For this part of the report, 15 crystals of three elements were calculated with SevenNet-l3i5+D3(BJ) in SevenNet 0.13.0, and their density and mean nearest-neighbour distance are given in the table. The mean atomic mass followed from the formula and was therefore not one of the calculated results.

| crystal | structure | density (g/cm³) | mean nearest-neighbour distance (Å) | mean atomic mass (u) |
|---|---|---|---|---|
| TaPO5 | P4/nmm | 5.75 | 1.62 | 41.70 |
| BaSrO4 | Cmmm | 5.14 | 1.88 | 48.16 |
| HfTiO4 | P2_1/c | 6.99 | 1.98 | 48.39 |
| Li2ZrF6 | P-31m | 3.58 | 2.03 | 24.34 |
| ZnCdO2 | R3m | 6.08 | 2.04 | 52.45 |
| Hf2Ti3O10 | R-3m | 7.42 | 2.07 | 44.04 |
| RbNbO3 | P4mm | 4.50 | 2.11 | 45.27 |
| La5YO9 | R3 | 6.51 | 2.37 | 61.83 |
| YTaCl8 | P2 | 3.26 | 2.39 | 55.35 |
| Mo4Se3S5 | Pm | 5.88 | 2.44 | 65.08 |
| AlIn3P4 | P3m1 | 4.25 | 2.48 | 61.92 |
| ZrHf3S8 | C2/m | 5.62 | 2.54 | 73.60 |
| WTeS | P-6m2 | 9.31 | 2.58 | 114.50 |
| BaCd2As2 | P-3m1 | 6.24 | 2.86 | 102.40 |
| Cs2PtI6 | Fm-3m | 5.54 | 3.00 | 135.81 |

Of all the crystals in the table, WTeS had the highest density (9.31 g/cm³), and YTaCl8 had the lowest density (3.26 g/cm³). No clear relation between density and mean atomic mass could be seen in this table. For the 3 crystals that contain sulfur, the mean density came to 6.94 g/cm³, compared with 5.44 g/cm³ for all the others.